### Crystals that contain nitrogen: density, band gap and volume per atom

For 8 crystals that contain nitrogen I calculated the density, band gap and volume per atom with HSE06, using the unnamed code, and collected the results below. The mean atomic mass column isn't a calculated result. It follows directly from the formula.

```
crystal            mean atomic mass (u)  density (g/cm³)  band gap (eV)  volume per atom (Å³)
B4As3N (P-43m)                     35.3              5.1           0.93                 11.37
Ga3PN2 (Cmc2_1)                    44.7              5.4           2.90                 13.86
Na3N (ReO3 type)                   20.7              1.3           0.00                 25.96
Au3N (ReO3 type)                  151.2             12.8           1.24                 19.60
HfTi2TaN4 (Pmm2)                   63.9             10.4           0.00                 10.20
ZrTiW2N2 (Amm2)                    89.1             11.4           0.00                 12.95
ScN (P4_2/mnm)                     29.5              3.3           3.21                 14.75
Zr5HfAl2N2 (Amm2)                  71.7              6.9           0.00                 17.23
```

Within this table, knowing the mean atomic mass doesn't help much in guessing the band gap.